Below are 10 films with (111) faces. For each, the ionisation energy and band gap were calculated with PBEsol, using GPAW. A prior relaxation with PBE provided the crystal structures.

\begin{tabular}{lrrrr}
\hline
crystal & crystal structure & film & ionisation energy (eV) & band gap (eV) \\
\hline
CdF2(111) & fluorite & 9.5 Å & 8.313 & 2.981 \\
CaF2(111) & – & 13 Å, F at the surface & 8.072 & 6.639 \\
Ca2BrF3(111) & – & 13 Å, Br at the surface & 7.528 & 4.161 \\
BaF2(111) & fluorite & 7.2 Å & 7.235 & 6.083 \\
Cs2PbCl6(111) & Fm-3m & 18.8 Å & 6.949 & 1.469 \\
Rb2TiCl6(111) & Fm-3m & 17.7 Å & 6.700 & 2.184 \\
Rb2SnBr6(111) & Fm-3m & 19.1 Å & 6.267 & 1.347 \\
TeS3(111) & Im-3m & 9.6 Å & 5.400 & 0.164 \\
Si(111) & diamond & 18.9 Å, H-capped & 4.571 & 0.822 \\
Cu2O(111) & Pn-3m & 12.4 Å & 4.465 & 0.433 \\
\hline
\end{tabular}

At the top of the range lies CdF2(111), with an ionisation energy of 8.313 eV. At the bottom lies Cu2O(111), with 4.465 eV. A trend is visible. Crystals with a higher ionisation energy mostly show a larger band gap. Compare CdF2(111) and BaF2(111). The ionisation energy of CdF2(111) is higher, at 8.313 eV against 7.235 eV. Yet its band gap is smaller: 2.981 eV against 6.083 eV. The 4 crystals that contain fluorine have a mean ionisation energy of 7.787 eV. For the others, the mean is 5.725 eV.